## Table of band gap on the k-point mesh and maximum atomic spin moment for crystals of four elements

This table gives the band gap on the k-point mesh and maximum atomic spin moment of 14 crystals of four elements. The values come from r2SCAN calculations run in VASP 6.6.1. The structures used here come from an earlier relaxation with PBE+U. Gaps under 0.1 eV are given as zero.

```
crystal              gap on the k-point mesh (eV)  max. spin moment of an atom (μB)
LiVMnF6 (P321)                               1.13                              4.63
NaFeSe2O8 (C2/m)                             1.46                              4.17
BaNiBiO4 (Pnma)                              1.26                              1.86
Na3Li5MnO6 (Cmc2_1)                          0.85                              2.70
Li5Ti2Ni5O12 (C2)                            0.56                              1.62
NiPdPt2O6 (Cmmm)                             0.92                              1.69
SrMn4InO7 (Cmc2_1)                           0.00                              4.34
Mn2AgBiO6 (Cmmm)                             0.00                              3.21
CsRbVF7 (Pmmn)                               2.45                              0.00
Cs2RbCrO3 (P2_1/c)                           0.70                              2.77
Ba3Cr2SnO9 (P6_3mc)                          0.23                              2.68
LuNiCuO4 (C2/c)                              0.42                              1.60
Mn2Ag2B2O7 (P-31c)                           0.00                              3.97
SrTi2Mn2O9 (Pmmn)                            0.88                              2.88
```

Knowing the band gap on the k-point mesh of a crystal here gives no clear hint about its maximum atomic spin moment. Split the table by whether the crystals contain manganese. The 6 that do have a mean maximum atomic spin moment of 3.62 μB. The others average 2.05 μB. LiVMnF6 has the largest maximum atomic spin moment, with 4.63 μB. CsRbVF7 has the smallest, with 0.00 μB.